**Effective electron mass and formation energy across crystals that contain oxygen**

The following table collects calculated values of the effective electron mass and formation energy for 17 crystals that contain oxygen. Each value was obtained with LDA, as implemented in CP2K.

| crystal | structure | electron mass (mₑ) | formation energy (eV/atom) |
|---|---|---|---|
| CsKAg2O2 | Immm | 0.493 | -0.875 |
| SiGe3N4O2 | P1 | 0.411 | -1.170 |
| SiGeN2O | Cm | 0.531 | -1.433 |
| MgSn3O4 | Amm2 | 0.298 | -1.618 |
| ZnCdSn2O6 | R3 | 0.176 | -1.654 |
| P3H5O10 | P-1 | 0.579 | -1.924 |
| MgSnO2 | Cm | 0.411 | -1.938 |
| ScFeBiSbO6 | R3 | 2.940 | -1.959 |
| MgZn2O3 | P3m1 | 0.202 | -1.996 |
| MgZnO2 | P3m1 | 0.265 | -2.189 |
| ScAlBi2O6 | R3 | 0.522 | -2.433 |
| PbTiO3 | Amm2 | 0.768 | -2.585 |
| YAsO4 | I4_1/amd | 0.484 | -2.604 |
| ZrTiPb2O6 | Amm2 | 0.285 | -2.650 |
| Sc2GaBiO6 | Cm | 1.086 | -2.709 |
| La2AlGaO6 | C2/m | 0.541 | -3.315 |
| Al2O3 | R-3c | 0.402 | -3.393 |

There is no discernible relation between the formation energy and the effective electron mass in these data. The 3 crystals that contain bismuth have a mean effective electron mass of 1.516 mₑ. For the others, the mean is 0.418 mₑ. With formation energies of -1.959 eV/atom and -1.996 eV/atom, ScFeBiSbO6 and MgZn2O3 are close in formation energy. In effective electron mass they are far apart, at 2.940 mₑ and 0.202 mₑ.